### Ionisation energy and minimum direct gap of films that contain aluminium

Here we look at 9 films that contain aluminium. For each of them the table gives the ionisation energy and minimum direct gap, calculated with PBEsol+D3(BJ) in SIESTA. These calculations start from structures that had been relaxed with PBE, not with the method used for the values themselves.

```json
[
  {"crystal": "Al2O3(0001)", "crystal structure": "R-3c", "film": "6.6 Å", "ionisation energy (eV)": 6.989, "minimum direct gap (eV)": 5.0},
  {"crystal": "LiAlO2(11-20)", "crystal structure": "R-3m", "film": "8.5 Å", "ionisation energy (eV)": 5.941, "minimum direct gap (eV)": 3.6},
  {"crystal": "AlN(10-10)", "crystal structure": "wurtzite", "film": "10.8 Å", "ionisation energy (eV)": 5.692, "minimum direct gap (eV)": 2.7},
  {"crystal": "AlAs(110)", "crystal structure": "zinc blende", "film": "4.1 Å", "ionisation energy (eV)": 5.597, "minimum direct gap (eV)": 2.2},
  {"crystal": "Al3Ga2Sb4As(11-20)", "crystal structure": "R3m", "film": "4.3 Å", "ionisation energy (eV)": 5.004, "minimum direct gap (eV)": 1.5},
  {"crystal": "Al3GaAs3P(010)", "crystal structure": "Cm", "film": "8.0 Å", "ionisation energy (eV)": 5.308, "minimum direct gap (eV)": 1.5},
  {"crystal": "AlInAs2(11-20)", "crystal structure": "R3m", "film": "8.4 Å", "ionisation energy (eV)": 5.123, "minimum direct gap (eV)": 1.3},
  {"crystal": "AlInCdO4(11-20)", "crystal structure": "R3m", "film": "6.7 Å", "ionisation energy (eV)": 6.020, "minimum direct gap (eV)": 1.2},
  {"crystal": "AlInHgO4(11-20)", "crystal structure": "R3m", "film": "6.7 Å", "ionisation energy (eV)": 5.984, "minimum direct gap (eV)": 1.0}
]
```

For these crystals the minimum direct gap does not follow the ionisation energy in any clear way. The ionisation energy is almost the same for LiAlO2(11-20) and AlInHgO4(11-20), at 5.941 eV and 5.984 eV. Their minimum direct gaps, 3.6 eV and 1.0 eV, differ clearly.